The table lists the mean nearest-neighbour distance, Young's modulus and maximum zone-centre phonon frequency without LO shift of 10 crystals that contain silver, calculated with MACE-MPA-0 in MACE.

| crystal | structure | mean nearest-neighbour distance (Å) | Young's modulus (GPa) | max. phonon at Γ, no LO shift (cm⁻¹) |
|---|---|---|---|---|
| InAg7O4 | P2/m | 2.109 | 8.4 | 495.7 |
| MgAg4Sn | F-43m | 2.947 | 49.8 | 215.8 |
| Al6Ag | C2/m | 2.819 | 56.7 | 259.6 |
| LaAgTeS | P2_1/c | 2.691 | 59.7 | 237.1 |
| TiAlAg | P3m1 | 2.834 | 71.2 | 255.1 |
| SrZrGa2Ag2 | Imm2 | 2.765 | 85.3 | 185.8 |
| In2Ni3Ag | P-6m2 | 2.612 | 106.5 | 227.2 |
| Ga2Fe3Co3Ag2 | P4mm | 2.571 | 120.6 | 235.8 |
| AgW3 | P2/m | 2.690 | 181.3 | 157.2 |
| NiAgIr6 | P-6m2 | 2.690 | 269.7 | 204.8 |

Crystals with a higher maximum zone-centre phonon frequency without LO shift mostly have a lower Young's modulus. Compare TiAlAg and MgAg4Sn. The maximum zone-centre phonon frequency without LO shift is 255.1 cm⁻¹ for TiAlAg and 215.8 cm⁻¹ for MgAg4Sn, and the Young's modulus is 71.2 GPa for TiAlAg and 49.8 GPa for MgAg4Sn. The crystal with the higher maximum zone-centre phonon frequency without LO shift thus has the higher Young's modulus, against the tendency. Likewise, Ga2Fe3Co3Ag2 and SrZrGa2Ag2 do not follow the tendency: although the maximum zone-centre phonon frequency without LO shift of Ga2Fe3Co3Ag2 (235.8 cm⁻¹) is higher than that of SrZrGa2Ag2 (185.8 cm⁻¹), the Young's modulus of Ga2Fe3Co3Ag2 (120.6 GPa) is higher than that of SrZrGa2Ag2 (85.3 GPa).